Below are 9 crystals of space group R3m that contain bromine with their effective hole mass and density, each calculated with PBEsol using VASP 6.6.1.

```
crystal      hole mass (mₑ)  density (g/cm³)
NaAgBrCl              1.099              4.5
Cs2SeI3Br3            1.001              4.7
CuAgBr2               0.392              5.5
Rb2TeBr3Cl3           1.616              3.7
Rb2IBrO6              1.349              4.4
Cs2TeBr3Cl3           1.738              4.0
Na2TeBr3Cl3           1.504              3.1
K2TeBr3Cl3            1.557              3.3
NaAsBrN               0.603              4.7
```

The density and the effective hole mass mostly run in opposite directions: a higher density usually comes with a smaller effective hole mass. Cs2TeBr3Cl3 runs against this trend. Its density is higher than that of Na2TeBr3Cl3 (4.0 g/cm³ against 3.1 g/cm³), yet its effective hole mass is larger (1.738 mₑ against 1.504 mₑ). Of all entries, CuAgBr2 has the highest density (5.5 g/cm³) and Na2TeBr3Cl3 the lowest density (3.1 g/cm³).

The calculations leave open whether all of these crystals can be made, and some of them exist only on paper.